Point defects in crystals that contain tin, with calculated gap between filled and empty levels and defect formation energy

The table below lists gap between filled and empty levels and defect formation energy for 8 point defects in crystals that contain tin, calculated with PBEsol in ABINIT.

```
crystal    crystal structure                                                defect  gap between filled and empty levels (eV)  defect formation energy (eV)
SnS2                   Fd-3m                    S-on-Sn antisite, cell of 24 atoms                                      0.83                         3.298
Si14GeSn               P-42m            Si vacancy (site 5 of 5), cell of 31 atoms                                      0.00                         3.140
SnSiO4                    P2             O vacancy (site 4 of 6), cell of 35 atoms                                      2.86                         1.930
SiSn                      Cm                     Si interstitial, cell of 25 atoms                                      0.03                         2.094
SnO2                P4_2/mnm                     Li interstitial, cell of 25 atoms                                      0.00                        −1.012
Si5GeSn2                Pmm2                      H interstitial, cell of 33 atoms                                      0.00                         1.248
Si3Sn                    R3m  Si vacancy (next to 3 Si and 1 Sn), cell of 27 atoms                                      0.00                         1.730
SiGeSn2O8               Immm                   Si-on-Sn antisite, cell of 24 atoms                                      1.18                        −2.248
```

The defect formation energy ranges from −2.248 eV for the Si-on-Sn antisite in SiGeSn2O8 to 3.298 eV for the S-on-Sn antisite in SnS2. The values of the defect formation energy and of the gap between filled and empty levels appear unrelated in this table. For the 3 entries that contain oxygen, the mean defect formation energy comes to −0.443 eV. The rest of the table averages 2.302 eV.

Energies are stated for neutral defects, where atoms are exchanged with the pure elements.